Mean nearest-neighbour distance and density for a set of crystals of space group Pmm2 that contain sulfur

Using UPET with PET-OMat-S, we obtained the mean nearest-neighbour distance and density of 9 crystals of space group Pmm2 that contain sulfur, listed below. The mean atomic mass is not a calculated result but follows directly from the formula.

| crystal | mean nearest-neighbour distance (Å) | mean atomic mass (u) | density (g/cm³) |
|---|---|---|---|
| Pb2SeS | 2.98 | 131.4 | 7.6 |
| CdHgTeS | 2.68 | 118.2 | 6.3 |
| Sn4Te2SeS | 2.99 | 105.1 | 5.9 |
| Cd2Hg2SeS3 | 2.60 | 100.1 | 6.1 |
| Zn2Cd2Te2SeS | 2.56 | 90.2 | 5.2 |
| Sn2SeS | 2.85 | 87.1 | 5.4 |
| Zn3CdTeS3 | 2.45 | 66.5 | 4.6 |
| Ge2SeS | 2.57 | 64.1 | 4.7 |
| Sr2VInS6 | 2.47 | 53.3 | 3.5 |

Among these crystals, Sn4Te2SeS has the largest mean nearest-neighbour distance (2.99 Å) and Zn3CdTeS3 the smallest (2.45 Å). Crystals with a higher density tend to have a larger mean nearest-neighbour distance as well. An exception appears for CdHgTeS and Sn4Te2SeS, where CdHgTeS has the higher density (6.3 g/cm³ against 5.9 g/cm³) but a smaller mean nearest-neighbour distance (2.68 Å against 2.99 Å).

Whether each of these crystals can actually be made is not settled by such calculations, and some are known only on paper.